### Point defects in crystals that contain silicon: distance to the site's neighbours and change in volume per atom

We collect here the distance to the site's neighbours and change in volume per atom of 12 point defects in crystals that contain silicon. LDA calculations in CP2K provide every value.

| crystal | crystal structure | defect | mean distance to neighbours (Å) | change in volume (%) |
|---|---|---|---|---|
| Ti4Ni4Si3Ge | Pm | 25% Ag | 2.698 | 5.166 |
| CoNiSi4 | R-3m | 6.25% As | 2.540 | 1.549 |
| Si13Ge | Cm | In-doped, cell of 28 atoms | 2.532 | 1.948 |
| SiGe | P-3m1 | 16.7% Pb | 2.531 | 5.190 |
| Si3Ge3Sn2 | P3m1 | In-doped, cell of 32 atoms | 2.517 | −0.190 |
| SiGe3 | P-6m2 | In-doped, cell of 32 atoms | 2.513 | 1.501 |
| NiSi | Pnma | 12.5% Ga, −0.5% biaxial strain in the (001) plane | 2.453 | 0.942 |
| SiGe5 | P3m1 | 10% Ga | 2.437 | 0.140 |
| CdSiP2 | I-42d | 25% Ga | 2.396 | −2.137 |
| NiSi2 | fluorite | Cu-doped, cell of 24 atoms | 2.368 | 1.743 |
| CoNi3Si8 | Pm-3m | 6.25% Al | 2.341 | 0.325 |
| Si3GeSnC3 | P3m1 | Ga-doped, cell of 32 atoms | 2.282 | −0.463 |

Ti4Ni4Si3Ge with 25% Ag has the largest distance to the site's neighbours in the table, 2.698 Å, and Ga-doped Si3GeSnC3 the smallest, 2.282 Å. Crystals with a larger distance to the site's neighbours tend to have a larger change in volume per atom as well. Compare In-doped Si3Ge3Sn2 with Cu-doped NiSi2: the distance to the site's neighbours of In-doped Si3Ge3Sn2, 2.517 Å, exceeds that of Cu-doped NiSi2, 2.368 Å, yet the change in volume per atom of In-doped Si3Ge3Sn2, −0.190 %, is smaller than the 1.743 % of Cu-doped NiSi2.